# Calculated effective hole mass, mean nearest-neighbour distance and density of crystals that contain germanium

For 8 crystals that contain germanium, the table shows the effective hole mass, mean nearest-neighbour distance and density. These were obtained from PBEsol+U calculations in VASP.

```
crystal,structure,hole mass (mₑ),mean nearest-neighbour distance (Å),density (g/cm³)
Zn2SiGeP4,I-4,0.29,2.2860,3.862
Mg2SiGeP4,I-4,0.34,2.3305,2.662
Si3GeO8,P2/m,1.24,1.7939,4.756
HfSi2GeO8,Immm,1.50,1.8294,6.374
Ti3GeO8,P2/m,1.77,1.9432,4.548
Hf3GeO8,P2/m,1.85,2.0001,8.732
MgZnSiGeP4,I-4,0.37,2.3119,3.226
GeSn3O8,P2/m,1.41,1.9980,6.664
```

Crystals with a higher density mostly have a larger effective hole mass as well. There are exceptions. GeSn3O8 and Ti3GeO8 go against this tendency. The density of GeSn3O8 is higher, 6.664 g/cm³ against 4.548 g/cm³. Yet its effective hole mass is smaller, 1.41 mₑ against 1.77 mₑ. The effective hole mass is largest for Hf3GeO8, with 1.85 mₑ. It is smallest for Zn2SiGeP4, with 0.29 mₑ. Among the crystals, 5 contain oxygen. Their mean effective hole mass is 1.55 mₑ, against 0.33 mₑ for the rest.